Crystals that contain manganese, calculated minimum optical phonon frequency, maximum zone-centre phonon frequency without LO shift and mean nearest-neighbour distance

The table below lists the minimum optical phonon frequency, maximum zone-centre phonon frequency without LO shift and mean nearest-neighbour distance of 13 crystals that contain manganese, calculated with MACE-MPA-0 in MACE.

```
crystal     structure  min. optical phonon at Γ (cm⁻¹)  max. phonon at Γ, no LO shift (cm⁻¹)  mean nearest-neighbour distance (Å)
MnInAgPd        F-43m                           100.15                                 154.5                                 2.82
MgMn2Ir          Ama2                            66.35                                 349.1                                 2.70
Mn2CdFe4Sn       R-3m                            73.05                                 224.1                                 2.58
Mn2CoCuSb2      P-4m2                            93.91                                 217.6                                 2.55
Zr5Mn5Si6        P31m                            54.68                                 337.2                                 2.53
MnFeNi6         Fm-3m                           136.99                                 291.6                                 2.52
MnCo2Ge       Heusler                           207.67                                 232.9                                 2.48
MnFe2Co          Pmmm                           126.95                                 278.8                                 2.47
MnFeCo2          Imm2                           108.00                                 265.1                                 2.45
Mn6InAuC2      P4/mmm                            87.59                                 533.1                                 2.15
Mn2GeB         Pmn2_1                            85.96                                 539.0                                 2.13
Sr2MnTeO6        I4/m                           -62.21                                 681.5                                 2.12
MnAl2B6          C2/m                           134.19                                 800.5                                 1.90
```

Of the crystals in the table, MnInAgPd had the largest mean nearest-neighbour distance (2.82 Å) and MnAl2B6 the smallest mean nearest-neighbour distance (1.90 Å). On the whole, the mean nearest-neighbour distance tended to be smaller where the maximum zone-centre phonon frequency without LO shift was higher. An exception to this was found in MgMn2Ir compared with MnCo2Ge: 349.1 cm⁻¹ against 232.9 cm⁻¹ for the maximum zone-centre phonon frequency without LO shift, which is higher for MgMn2Ir, but 2.70 Å against 2.48 Å for the mean nearest-neighbour distance, which is larger for MgMn2Ir.

A negative entry in the phonon table marked an imaginary frequency, and such an entry showed that the structure was not stable in this form. Some of these crystals exist only on paper, and calculations of this kind do not tell whether they can be made.